# Computed formation energy and effective electron mass: crystals of space group Cmcm

We calculated the formation energy and effective electron mass for 15 crystals of space group Cmcm and collected the results in the table below. The method was PBE, and the program was GPAW.

\begin{tabular}{lrr}
\hline
crystal & formation energy (eV/atom) & electron mass (mₑ) \\
\hline
Cd2SnF6 & -2.17 & 1.518 \\
SrScCuS3 & -1.63 & 0.791 \\
LiZrCuS3 & -1.19 & 0.557 \\
Ga2Tl2Te3S & -0.41 & 0.533 \\
Ga2Tl2Te3Se & -0.41 & 0.530 \\
LiHf2CuSe5 & -1.14 & 0.511 \\
NaHO & -1.31 & 0.499 \\
MgSO4 & -1.90 & 0.498 \\
K2AgSb & -0.42 & 0.423 \\
ZrCuAgS3 & -0.81 & 0.408 \\
CsYCdTe2Se & -1.20 & 0.320 \\
Cs2AgBi & -0.35 & 0.190 \\
BaCdSeO & -1.54 & 0.175 \\
CdSn2O5 & -1.44 & 0.171 \\
Cs2LiBi & -0.43 & 0.147 \\
\hline
\end{tabular}

The formation energy was highest for Cs2AgBi at −0.35 eV/atom and lowest for Cd2SnF6 at −2.17 eV/atom. Sorting the crystals by effective electron mass did not put the formation energy in any clear order.